Density, minimum optical phonon frequency, maximum zone-centre phonon frequency without LO shift and lattice parameter a of crystals of space group Pmn2_1 that contain carbon

This entry recorded the density, minimum optical phonon frequency, maximum zone-centre phonon frequency without LO shift and lattice parameter a of 11 crystals of space group Pmn2_1 that contain carbon. All values were calculated at the PET-OMat-S level with UPET 0.3.1.

| crystal | density (g/cm³) | min. optical phonon at Γ (cm⁻¹) | max. phonon at Γ, no LO shift (cm⁻¹) | a (Å) |
|---|---|---|---|---|
| Ir2B3C | 11.31 | 36.6 | 1018.6 | 2.7891 |
| ZnGeB2C | 4.51 | 44.5 | 1188.0 | 2.7999 |
| Co2CS | 6.05 | 121.0 | 636.0 | 2.8049 |
| Ru2B3C | 7.75 | -117.9 | 881.5 | 2.8096 |
| MgGeB2C | 3.40 | -68.5 | 1144.9 | 2.8508 |
| CdGeB2C | 5.12 | 19.5 | 1125.3 | 2.8546 |
| HgGeB2C | 6.83 | 45.8 | 989.8 | 2.8692 |
| Os2B3C | 12.84 | -95.6 | 898.4 | 2.8773 |
| Co2TeC | 7.92 | 97.1 | 585.3 | 2.9362 |
| Ti2SiC | 4.59 | 169.6 | 532.5 | 2.9888 |
| ZrHfC | 9.28 | 51.4 | 590.7 | 3.3771 |

The table showed a tendency for crystals of larger lattice parameter a to have a lower maximum zone-centre phonon frequency without LO shift. Compared with Co2CS, CdGeB2C had a larger lattice parameter a, 2.8546 Å against 2.8049 Å, but a higher maximum zone-centre phonon frequency without LO shift, 1125.3 cm⁻¹ against 636.0 cm⁻¹, contrary to the tendency.

Negative numbers in the phonon table denoted imaginary frequencies. Their presence meant that the structure was not stable in this form. Whether every one of these crystals can be made was not shown by these calculations. Some of them exist only on paper.